Values of density, lattice parameter a and formation energy were computed with SevenNet-l3i5 in SevenNet for 8 crystals with the spinel structure. They are listed below. The mean atomic mass is not a result of the calculations. It follows directly from the chemical formula.

\begin{tabular}{lrrrr}
\hline
crystal & density (g/cm³) & mean atomic mass (u) & a (Å) & formation energy (eV/atom) \\
\hline
FeNi2S4 & 4.86 & 43.07 & 9.377 & -0.3898 \\
ZnGa2O4 & 5.90 & 38.40 & 8.459 & -1.7770 \\
Cr2CdS4 & 4.16 & 49.23 & 10.326 & -0.7197 \\
ZnAl2O4 & 4.45 & 26.19 & 8.177 & -2.6331 \\
ZnIn2O4 & 6.41 & 51.29 & 9.061 & -1.5199 \\
CdRh2O4 & 7.13 & 54.60 & 8.930 & -0.8250 \\
ZnAl2Se4 & 4.73 & 62.18 & 10.693 & -0.8059 \\
Ga2CdO4 & 6.27 & 45.12 & 8.746 & -1.6363 \\
\hline
\end{tabular}

A larger lattice parameter a usually goes together with a higher formation energy in this table. This does not hold for ZnAl2Se4 and FeNi2S4: ZnAl2Se4 has the larger lattice parameter a of the two, 10.693 Å compared with 9.377 Å, while its formation energy of -0.8059 eV/atom is lower than the -0.3898 eV/atom of FeNi2S4. Separating the 5 crystals that contain oxygen from the others gives mean formation energies of -1.6783 eV/atom and -0.6385 eV/atom, respectively.